## Point defects in crystals that contain silicon compared by density of states near the Fermi level, distance to the site's neighbours and change in volume per atom

Using the unnamed code and PBEsol, the density of states near the Fermi level, distance to the site's neighbours and change in volume per atom were calculated for 7 point defects in crystals that contain silicon, as listed in the table below.

| crystal | crystal structure | defect | DOS within 0.4 eV of the Fermi level (states/eV per atom) | mean distance to neighbours (Å) | change in volume (%) |
|---|---|---|---|---|---|
| Si4Sn3 | R3m | 4.17% Al | 0.182 | 2.5499 | 0.57 |
| Pd2Si | P-62m | 5.56% Ge | 0.207 | 2.6159 | 0.36 |
| NiPdSiGe | P2_1 | Pt-doped, cell of 32 atoms | 0.333 | 2.6226 | 1.53 |
| YRu2Si2 | I4/mmm | Ca-doped, cell of 25 atoms | 0.497 | 3.2121 | 0.41 |
| Zr6Co4Si5Ge | Cm | 16.7% Sc | 0.735 | 3.0502 | 0.03 |
| PdPt3Si4 | Pm | Ge-doped, cell of 32 atoms | 0.247 | 2.6427 | 0.60 |
| LaRu3Si2 | P6/mmm | Ba-doped, cell of 54 atoms | 0.556 | 3.4096 | 0.82 |

Zr6Co4Si5Ge with 16.7% Sc has the highest density of states near the Fermi level in the table, at 0.735 states/eV per atom, and Si4Sn3 with 4.17% Al the lowest, at 0.182 states/eV per atom. Crystals with a larger distance to the site's neighbours mostly have a higher density of states near the Fermi level as well. Ca-doped YRu2Si2 and Zr6Co4Si5Ge with 16.7% Sc go against this: Ca-doped YRu2Si2 has a distance to the site's neighbours of 3.2121 Å and Zr6Co4Si5Ge with 16.7% Sc one of 3.0502 Å, but the density of states near the Fermi level is 0.497 states/eV per atom for Ca-doped YRu2Si2 and 0.735 states/eV per atom for Zr6Co4Si5Ge with 16.7% Sc, so that of Ca-doped YRu2Si2 is lower.